### Boron vacancies compared by maximum gap near the Fermi level and defect formation energy

The table lists maximum gap near the Fermi level and defect formation energy for 13 boron vacancies. All values were calculated with PBE in GPAW.

\begin{tabular}{lrrrr}
\hline
crystal & crystal structure & defect & max. gap near the Fermi level (eV) & defect formation energy (eV) \\
\hline
AlBN2 & Cm & B vacancy (site 2 of 2), −0.5\% biaxial strain in the (001) plane, cell of 31 atoms & 1.47 & 7.7 \\
BPO4 & I-4 & B vacancy, cell of 29 atoms & 6.00 & 11.2 \\
B2SbAs & R3m & B vacancy (next to 3 As and 1 Sb), cell of 27 atoms & 0.73 & 1.5 \\
BN & I-4m2 & B vacancy, −2\% biaxial strain in the (001) plane, cell of 31 atoms & 3.34 & 5.5 \\
B6P & R-3m & B vacancy (next to 5 B and 1 P), cell of 27 atoms & 0.68 & 4.5 \\
GaB2As3 & Imm2 & B vacancy, cell of 29 atoms & 0.36 & 1.4 \\
BaZnBO3F & P-6 & B vacancy, cell of 27 atoms & 2.20 & 9.2 \\
BAs & zinc blende & B vacancy, cell of 53 atoms & 0.69 & 2.0 \\
B5AsP2N2 & Cm & B vacancy (site 2 of 5), cell of 39 atoms & 0.74 & 1.1 \\
B2PN & R3m & B vacancy (next to 3 N and 1 P), cell of 27 atoms & 0.33 & 0.6 \\
AlB4P5 & Cm & B vacancy (site 3 of 4), cell of 29 atoms & 0.62 & 3.1 \\
Al3GaB2As6 & Cm & B vacancy (site 2 of 2), cell of 35 atoms & 0.58 & 1.1 \\
BP & wurtzite & B vacancy, cell of 35 atoms & 0.59 & 2.9 \\
\hline
\end{tabular}

The highest defect formation energy belongs to the B vacancy in BPO4, at 11.2 eV. The lowest belongs to the B vacancy in B2PN, at 0.6 eV. Sorting by maximum gap near the Fermi level roughly sorts by defect formation energy too. The crystals with a larger maximum gap near the Fermi level mostly show a higher defect formation energy. Compare the B vacancy in B5AsP2N2 with the B vacancy in BP. The maximum gap near the Fermi level of the B vacancy in B5AsP2N2 is larger, at 0.74 eV against 0.59 eV. The defect formation energy of the B vacancy in B5AsP2N2 is lower, at 1.1 eV against 2.9 eV. This breaks the trend. One more case is the B vacancy in B2SbAs against the B vacancy in AlB4P5. For maximum gap near the Fermi level, the B vacancy in B2SbAs has 0.73 eV and the B vacancy in AlB4P5 has 0.62 eV. For defect formation energy, the B vacancy in B2SbAs has 1.5 eV and the B vacancy in AlB4P5 has 3.1 eV. The B vacancy in B2SbAs thus combines the larger maximum gap near the Fermi level with the lower defect formation energy. Of the crystals listed, 5 contain arsenic. On average, their defect formation energy is 1.4 eV. For the others it is 5.6 eV. Each defect is neutral. Its energy counts atoms as exchanged with the pure elements.